**Properties of arsenic-doped crystals that contain carbon: density of states near the Fermi level and change in volume per atom**

For 10 arsenic-doped crystals that contain carbon, the density of states near the Fermi level and change in volume per atom were computed with r2SCAN using the unnamed plane-wave code, and the results are given in the table.

\begin{tabular}{lrrrr}
\hline
crystal & crystal structure & defect & DOS within 0.4 eV of the Fermi level (states/eV per atom) & change in volume (\%) \\
\hline
TaSiC2 & P3m1 & As-doped, cell of 48 atoms & 0.143 & 2.6 \\
Si4GeC3 & Amm2 & As-doped, cell of 32 atoms & 0.097 & -1.6 \\
Ti3C2F & P-4m2 & As-doped, cell of 24 atoms & 0.607 & 3.9 \\
Si5Ge3SnC3 & Cm & As-doped, cell of 24 atoms & 0.131 & -0.2 \\
Si3Ge2Sn2C3 & R3m & As-doped, cell of 40 atoms & 0.124 & -0.8 \\
Ge3C & R3m & As-doped, cell of 48 atoms & 0.117 & 0.5 \\
Si3Ge2C & Cm & As-doped, cell of 36 atoms & 0.089 & 4.0 \\
Zr5Si2C3 & R-3m & As-doped, cell of 30 atoms & 0.342 & 0.1 \\
Si5C & C2/m & As-doped, cell of 36 atoms & 0.090 & 4.0 \\
Si4Ge3C & P-43m & As-doped, cell of 64 atoms & 0.078 & 0.0 \\
\hline
\end{tabular}

The 6 crystals that contain germanium have a mean change in volume per atom of 0.3 %, compared with 2.6 % for the rest. The density of states near the Fermi level and the change in volume per atom of these crystals show no evident connection.